### A table of crystals with the half-Heusler structure with their band gaps

The table lists 13 crystals with the half-Heusler structure with their band gaps, calculated with r2SCAN in GPAW. A relaxation with PBE preceded these calculations and fixed the structures. The mean atomic mass was obtained from the chemical formula rather than from the calculations.

```json
[
  {"crystal": "CeSO", "band gap (eV)": 1.267, "mean atomic mass (u)": 62.73},
  {"crystal": "LiAgS", "band gap (eV)": 0.889, "mean atomic mass (u)": 48.96},
  {"crystal": "TiFeP", "band gap (eV)": 0.000, "mean atomic mass (u)": 44.90},
  {"crystal": "KInPt", "band gap (eV)": 0.000, "mean atomic mass (u)": 116.33},
  {"crystal": "CoMoSi", "band gap (eV)": 0.000, "mean atomic mass (u)": 60.99},
  {"crystal": "GaCuSi", "band gap (eV)": 0.000, "mean atomic mass (u)": 53.78},
  {"crystal": "NiMoSi", "band gap (eV)": 0.000, "mean atomic mass (u)": 60.91},
  {"crystal": "ScCoTe", "band gap (eV)": 1.045, "mean atomic mass (u)": 77.16},
  {"crystal": "NaLiS", "band gap (eV)": 3.660, "mean atomic mass (u)": 20.66},
  {"crystal": "VCoSi", "band gap (eV)": 0.834, "mean atomic mass (u)": 45.99},
  {"crystal": "HfSO", "band gap (eV)": 1.647, "mean atomic mass (u)": 75.52},
  {"crystal": "LaCoTe", "band gap (eV)": 0.730, "mean atomic mass (u)": 108.48},
  {"crystal": "PtMoSi", "band gap (eV)": 0.000, "mean atomic mass (u)": 106.37}
]
```

Knowing the band gap of a crystal in this table says little about its mean atomic mass.